## Calculated bulk modulus, Young's modulus and mean nearest-neighbour distance for a set of crystals of space group P4/mmm

For 8 crystals of space group P4/mmm, the bulk modulus, Young's modulus and mean nearest-neighbour distance listed in the table are results of calculations carried out with SevenNet 0.13.0 at the SevenNet-0 level.

| crystal | bulk modulus (GPa) | Young's modulus (GPa) | mean nearest-neighbour distance (Å) |
|---|---|---|---|
| AlRu2Si | 242.0 | 188.2 | 2.5546 |
| Nb3Co12Mo | 225.1 | 161.8 | 2.5512 |
| Ga2Pt8Te | 163.2 | 76.0 | 2.7576 |
| Ba3Zr2TaO9 | 154.5 | 206.7 | 2.2638 |
| Zr2TeN | 143.0 | 158.4 | 2.6721 |
| SrLi2TaNbO7 | 99.8 | 161.2 | 2.0580 |
| Na6IBrO2 | 35.8 | 55.1 | 2.5167 |
| KGeI2Br | 18.5 | 24.8 | 3.0876 |

The highest Young's modulus in the set belongs to Ba3Zr2TaO9 (206.7 GPa), and the lowest to KGeI2Br (24.8 GPa). The data suggest that the Young's modulus is generally higher in crystals whose bulk modulus is higher. One pair that goes against it is Nb3Co12Mo and Ba3Zr2TaO9. Although Nb3Co12Mo has the higher bulk modulus, 225.1 GPa compared with 154.5 GPa, its Young's modulus of 161.8 GPa is lower than the 206.7 GPa of Ba3Zr2TaO9.

Calculations such as these say nothing about whether all of the crystals can be made, and some remain purely hypothetical.